The table we put together listed the shear modulus, Poisson's ratio, volume per atom and bulk modulus of 18 crystals of space group C2/m, all calculated with rVV10 in the unnamed code.

| crystal | shear modulus (GPa) | Poisson's ratio | volume per atom (Å³) | bulk modulus (GPa) |
|---|---|---|---|---|
| NiSbS3 | 13 | 0.40 | 20.228 | 61 |
| Hg3Bi2S2Cl8 | 10 | 0.35 | 27.376 | 31 |
| Nb2O5 | 51 | 0.35 | 14.412 | 152 |
| Hg3Sb2S2Cl8 | 10 | 0.34 | 27.087 | 28 |
| SbAsS3 | 10 | 0.32 | 24.244 | 25 |
| GePb3Se4 | 13 | 0.29 | 30.971 | 27 |
| MnI2 | 11 | 0.28 | 33.532 | 22 |
| PbSe | 13 | 0.28 | 32.489 | 26 |
| SnPb3Se4 | 14 | 0.28 | 31.956 | 27 |
| VCl2 | 14 | 0.28 | 21.058 | 28 |
| BiAsTe3 | 18 | 0.27 | 33.247 | 34 |
| Ga2Se2S3 | 14 | 0.26 | 23.487 | 26 |
| AsPTe3 | 22 | 0.26 | 28.460 | 38 |
| Ga2Se5 | 14 | 0.26 | 25.772 | 24 |
| GeSnBi4Se8 | 23 | 0.25 | 28.912 | 40 |
| Al2Se5 | 14 | 0.25 | 25.696 | 23 |
| Zr2TiTe6 | 19 | 0.25 | 30.289 | 31 |
| Ga2SeS4 | 14 | 0.25 | 22.828 | 24 |

Of all the crystals, MnI2 had the largest volume per atom, 33.532 Å³, and Nb2O5 had the smallest volume per atom, 14.412 Å³. The Poisson's ratios and volumes per atom in the table did not line up in any clear way.